**Minimum direct gap and ionisation energy of films that contain hydrogen**

Calculations with HSE06, performed in VASP, provide the minimum direct gap and ionisation energy of the 11 films that contain hydrogen gathered in the following table. Before these calculations, the crystal structures had been relaxed with PBEsol.

| crystal | crystal structure | film | minimum direct gap (eV) | ionisation energy (eV) |
|---|---|---|---|---|
| CaH2(110) | fluorite | 11.4 Å | 1.75 | 3.44 |
| Ba2PtH6(110) | Cmce | 5.4 Å | 2.94 | 4.30 |
| YbH2(110) | Pnma | 7.4 Å | 3.67 | 5.23 |
| CaHF(110) | half-Heusler | 11.5 Å | 5.15 | 5.67 |
| LiTeH(110) | Pmc2_1 | 7.4 Å | 3.71 | 5.69 |
| Sr2Ca2H7Br(010) | – | 14 Å, Br at the surface | 4.37 | 6.47 |
| Rb2CaH3Br(001) | – | 15 Å, Br at the surface | 5.02 | 6.60 |
| MgH2(100) | rutile | 20.1 Å | 4.69 | 6.80 |
| AlH3(11-20) | R-3c | 8.8 Å | 3.69 | 7.23 |
| LiAlH4(110) | P-43m | 14.2 Å | 5.15 | 7.63 |
| CsHClF(010) | Ima2 | 6.9 Å | 6.42 | 7.77 |

In most cases, a crystal with a higher ionisation energy than another also has a larger minimum direct gap. An example of an exception is provided by AlH3(11-20) and CaHF(110). The ionisation energy is higher for AlH3(11-20) (7.23 eV) than for CaHF(110) (5.67 eV), but the minimum direct gap is smaller for AlH3(11-20), at 3.69 eV against 5.15 eV. The minimum direct gap ranges from 1.75 eV for CaH2(110) to 6.42 eV for CsHClF(010).